## The maximum zone-centre phonon frequency without LO shift and c-axis product of resistivity and mean free path of crystals that contain palladium

This table gives calculated values of the maximum zone-centre phonon frequency without LO shift and c-axis product of resistivity and mean free path for 6 crystals that contain palladium, with every calculation done in the unnamed code at the r2SCAN level.

```
crystal           max. phonon at Γ, no LO shift (cm⁻¹)  c-axis product of resistivity and mean free path (×10⁻¹⁶ Ω m²)
LiPd (WC type)                                     396                                                           34.86
CuAuPd2 (P3m1)                                     231                                                           15.73
CdPd (WC type)                                     197                                                           11.39
AgPd2Sn (P4/mmm)                                   187                                                           10.94
AuPd (P4/mmm)                                      184                                                           12.68
Au3Pd (I4/mmm)                                     165                                                           10.44
```

In most cases, the crystals with a larger c-axis product of resistivity and mean free path are also the ones whose maximum zone-centre phonon frequency without LO shift is higher, so the two properties tend to rise together. When AuPd and CdPd are compared, the tendency is reversed: AuPd has the larger c-axis product of resistivity and mean free path, 12.68 ×10⁻¹⁶ Ω m² against 11.39 ×10⁻¹⁶ Ω m², yet its maximum zone-centre phonon frequency without LO shift is lower, 184 cm⁻¹ against 197 cm⁻¹. At 34.86 ×10⁻¹⁶ Ω m², the c-axis product of resistivity and mean free path of LiPd is the largest in the table, whereas Au3Pd has the smallest c-axis product of resistivity and mean free path, with 10.44 ×10⁻¹⁶ Ω m².